**Calculated density of states near the Fermi level and formation energy of crystals that contain copper**

Here we collect calculated density of states near the Fermi level and formation energy for 9 crystals that contain copper. The calculations used PBE and were run in Quantum ESPRESSO. No calculation was needed for the mean atomic mass, since it follows from the formula.

```
crystal           DOS within 0.2 eV of the Fermi level (states/eV per atom)  mean atomic mass (u)  formation energy (eV/atom)
Cu2AuSn (F-43m)                                                       0.247                110.69                       0.064
CuAg2Sb (Pmm2)                                                        0.267                100.26                       0.102
Cu3Ag3Sn2 (Amm2)                                                      0.299                 93.96                       0.063
CuAgSn (I4/mmm)                                                       0.318                 96.71                       0.044
CuS2 (Pnnm)                                                           0.448                 42.56                      −0.107
MgZn2Cu2O5 (R3m)                                                      0.622                 36.22                      −1.213
Ti2Al3Cu (Cm)                                                         0.745                 40.04                      −0.326
Cu2SeS (P3m1)                                                         0.805                 59.53                      −0.145
Fe2CoCu (Pmmm)                                                        0.908                 58.54                       0.084
```

Fe2CoCu has the highest density of states near the Fermi level in the table (0.908 states/eV per atom), and Cu2AuSn the lowest (0.247 states/eV per atom). The mean atomic mass and the density of states near the Fermi level tend to move in opposite directions here: a higher mean atomic mass usually comes with a lower density of states near the Fermi level.

Fe2CoCu and MgZn2Cu2O5 go against this trend. Fe2CoCu has the higher mean atomic mass of the two (58.54 u against 36.22 u), yet its density of states near the Fermi level (0.908 states/eV per atom) is higher than that of MgZn2Cu2O5 (0.622 states/eV per atom). The mean density of states near the Fermi level is 0.288 states/eV per atom for the 3 crystals that contain tin and 0.633 states/eV per atom for all others.